# Point defects in crystals that contain aluminium compared by distance to the site's neighbours and change in volume per atom

I ran PET-OMat-S calculations in UPET for 8 point defects in crystals that contain aluminium, and the table collects the resulting distance to the site's neighbours and change in volume per atom.

| crystal | crystal structure | defect | mean distance to neighbours (Å) | change in volume (%) |
|---|---|---|---|---|
| Al3CoNi2 | P-3m1 | 25% Au | 2.64 | 6.50 |
| AlN | zinc blende | Si-doped, cell of 32 atoms | 2.27 | 5.59 |
| Al3Cu2 | P-3m1 | 11.1% Sn | 2.87 | 4.77 |
| Al3InAs2P2 | Pm | Si-doped, +2.4% biaxial strain in the (001) plane, cell of 32 atoms | 2.50 | 0.35 |
| AlInFe2Co4 | R-3m | 25% Cr | 2.70 | 0.25 |
| Ti3Ta3Al2C4 | P3m1 | Ge-doped, cell of 48 atoms | 2.98 | -0.28 |
| AlGa5As6 | R3 | Si-doped, cell of 24 atoms | 2.41 | -0.39 |
| TaCrAlC | P-3m1 | 12.5% Ti | 2.11 | -0.40 |

If I sort the table by distance to the site's neighbours, Ge-doped Ti3Ta3Al2C4 comes out on top at 2.98 Å and TaCrAlC with 12.5% Ti at the bottom at 2.11 Å. Here the distance to the site's neighbours and the change in volume per atom appear to go their own ways.